For 9 crystals of two elements, we calculated the mean nearest-neighbour distance and formation energy with LDA, using VASP 6.6.1. The results are collected in the table. Keep in mind that the mean atomic mass is given by the formula. It is not an output of the calculations.

\begin{tabular}{lrrrr}
\hline
crystal & structure & mean nearest-neighbour distance (Å) & mean atomic mass (u) & formation energy (eV/atom) \\
\hline
GeO2 & Fd-3m & 1.709 & 35 & -1.786 \\
LaB4 & P4/mbm & 1.949 & 36 & -0.589 \\
Mo2N & I4\_1/amd & 2.065 & 69 & -0.580 \\
InS & I4/mcm & 2.664 & 73 & -0.500 \\
SiC & wurtzite & 1.876 & 20 & -0.264 \\
Hg3Sb & Cu3Au type & 3.192 & 181 & 0.114 \\
HfSi2 & fluorite & 2.662 & 78 & 0.200 \\
HgSb3 & Cu3Au type & 3.298 & 141 & 0.228 \\
GaSi3 & Fm-3m & 2.692 & 38 & 0.395 \\
\hline
\end{tabular}

On the whole, the formation energy rises with the mean nearest-neighbour distance: where the mean nearest-neighbour distance is larger, the formation energy is mostly higher too. Mo2N and SiC go against this tendency. The mean nearest-neighbour distance is 2.065 Å for Mo2N and 1.876 Å for SiC, so it is larger for Mo2N, but the formation energy of Mo2N is lower: −0.580 eV/atom compared with −0.264 eV/atom. On average, the formation energy is 0.110 eV/atom for the 3 crystals that contain silicon. For the remaining crystals it is −0.519 eV/atom. The formation energy ranges from −1.786 eV/atom for GeO2 to 0.395 eV/atom for GaSi3.